## Band gap, lattice parameter a and density for crystals of space group R3m that contain phosphorus

We calculated the band gap, lattice parameter a and density for 10 crystals of space group R3m that contain phosphorus with LDA in GPAW, and the results are listed below.

| crystal | band gap (eV) | a (Å) | density (g/cm³) |
|---|---|---|---|
| BeGeP2 | 0.000 | 3.641 | 3.5 |
| AlSbAsP | 0.000 | 3.863 | 4.1 |
| AlTlAsP | 0.000 | 4.078 | 5.8 |
| GaTlAsP | 0.000 | 4.092 | 6.5 |
| LiAlPCl | 0.000 | 4.069 | 2.0 |
| GaBP2 | 0.217 | 3.500 | 3.8 |
| Al2SbP | 0.455 | 4.070 | 3.6 |
| InCdPS | 0.634 | 4.092 | 5.0 |
| GaInP2 | 0.689 | 3.975 | 4.6 |
| AlCdPS | 1.781 | 3.916 | 3.9 |

In this table, the band gap and the density are not related in any clear way. The crystals that contain arsenic, 3 in all, have a mean band gap of 0.000 eV, while the other crystals have a mean of 0.539 eV.